## Outward shift of the neighbours, maximum shift of a host atom and maximum gap near the Fermi level in a set of point defects in crystals that contain oxygen

Using PBE in VASP 6.6.1, the outward shift of the neighbours, maximum shift of a host atom and maximum gap near the Fermi level were calculated for 11 point defects in crystals that contain oxygen, and these values make up the table below.

| crystal | crystal structure | defect | mean outward shift of neighbours (Å) | max. shift of a host atom (Å) | max. gap near the Fermi level (eV) |
|---|---|---|---|---|---|
| CeO2 | fluorite | O vacancy, cell of 23 atoms | 0.08 | 0.189 | 2.080 |
| ZrO2 | P2_1/c | O vacancy (4-fold site), cell of 23 atoms | 0.00 | 0.073 | 2.235 |
| MgBeO2 | P3m1 | Be-on-Mg antisite, cell of 36 atoms | -0.21 | 0.217 | 4.452 |
| SiGe3O8 | C2 | O vacancy (site 4 of 4), cell of 23 atoms | -0.28 | 0.371 | 3.646 |
| AlGa2InO6 | Cm | O vacancy (next to 1 Ga), cell of 29 atoms | -0.27 | 0.272 | 2.164 |
| HfTiPb2O6 | Pmm2 | O vacancy (next to 2 Hf), cell of 29 atoms | 0.05 | 0.138 | 1.401 |
| La2SO2 | P-3m1 | S vacancy, cell of 29 atoms | 0.00 | 0.021 | 2.480 |
| SiO2 | Ima2 | O vacancy (site 3 of 3), cell of 35 atoms | -0.35 | 0.354 | 5.260 |
| ScTaO4 | I4_1md | O vacancy (next to 2 Sc and 1 Ta), cell of 35 atoms | 0.01 | 0.112 | 2.713 |
| TaNbO5 | C2/m | Nb-on-Ta antisite, cell of 28 atoms | 0.00 | 0.035 | 1.750 |
| CdAl2O4 | spinel | Al-on-Cd antisite, cell of 28 atoms | -0.27 | 0.276 | 2.667 |

The maximum gap near the Fermi level ranges from 1.401 eV for the O vacancy in HfTiPb2O6, which has the smallest maximum gap near the Fermi level, up to 5.260 eV for the O vacancy in SiO2, which has the largest maximum gap near the Fermi level. Crystals with a larger maximum gap near the Fermi level tend to have a smaller outward shift of the neighbours, although this is a general tendency and not a strict rule. One exception can be seen when comparing the O vacancy in ScTaO4 with the O vacancy in AlGa2InO6. Although the O vacancy in ScTaO4 has the larger maximum gap near the Fermi level (2.713 eV against 2.164 eV), its outward shift of the neighbours of 0.01 Å is larger than that of the O vacancy in AlGa2InO6, which is -0.27 Å. The crystals the O vacancy in ScTaO4 and the Al-on-Cd antisite in CdAl2O4 show that a similar maximum gap near the Fermi level does not mean a similar outward shift of the neighbours, since their maximum gap near the Fermi level values are 2.713 eV and 2.667 eV but their outward shift of the neighbours values are 0.01 Å and -0.27 Å.